The following table covers 16 films that contain tellurium. Their minimum direct gap and electron affinity are not measured values but results of HSE06 calculations that I carried out with VASP. Before these calculations, I relaxed the crystal structures with PBEsol.

\begin{tabular}{lrrrr}
\hline
crystal & crystal structure & film & minimum direct gap (eV) & electron affinity (eV) \\
\hline
Mg3TeSeS(100) & Imm2 & 8.5 Å & 3.05 & 3.09 \\
BaAl2Te4(100) & I422 & 4.2 Å & 2.97 & 2.89 \\
Zn2TeS(11-20) & P3m1 & 8.1 Å & 2.97 & 3.02 \\
Zn3Te2Se(10-10) & – & 11 Å, Se at the surface & 2.52 & 3.41 \\
CdHgTeS(11-20) & P3m1 & 6.6 Å & 2.16 & 3.90 \\
HgTe(110) & zinc blende & 4.6 Å & 1.99 & 3.40 \\
LiSbTe2(11-20) & R-3m & 4.3 Å & 1.93 & 3.26 \\
HgCdTe2(11-20) & – & 9 Å, Te at the surface & 1.64 & 3.88 \\
Al2TeC(11-20) & R3m & 7.2 Å & 1.58 & 3.62 \\
Hg3Te2Se(11-20) & P3m1 & 9.0 Å & 1.22 & 4.22 \\
YAgTe2(100) & P-42\_1m & 10.4 Å & 1.22 & 4.41 \\
Sc2GeTe4(100) & I-4m2 & 8.7 Å & 1.15 & 3.82 \\
Hg2Pb3Te5(11-20) & – & 11 Å, Hg at the surface & 1.14 & 4.45 \\
Ge5Te2Se2S(010) & Cm & 8.0 Å & 1.11 & 4.09 \\
SnPb2Te2Se(10-10) & P-3m1 & 15.4 Å & 0.76 & 3.82 \\
Sn3Te2Se(10-10) & P-3m1 & 15.1 Å & 0.33 & 4.06 \\
\hline
\end{tabular}

- Hg2Pb3Te5(11-20) has the largest electron affinity in the table, at 4.45 eV, while BaAl2Te4(100) has the smallest, at 2.89 eV.
- As a tendency, the electron affinity and the minimum direct gap run in opposite directions: the crystals whose electron affinity is larger mostly have a minimum direct gap that is smaller.
- The tendency does not hold for Hg3Te2Se(11-20) and SnPb2Te2Se(10-10). The electron affinity is 4.22 eV for Hg3Te2Se(11-20) and 3.82 eV for SnPb2Te2Se(10-10), so it is larger for Hg3Te2Se(11-20), whereas the minimum direct gap of Hg3Te2Se(11-20) (1.22 eV) is larger than that of SnPb2Te2Se(10-10) (0.76 eV).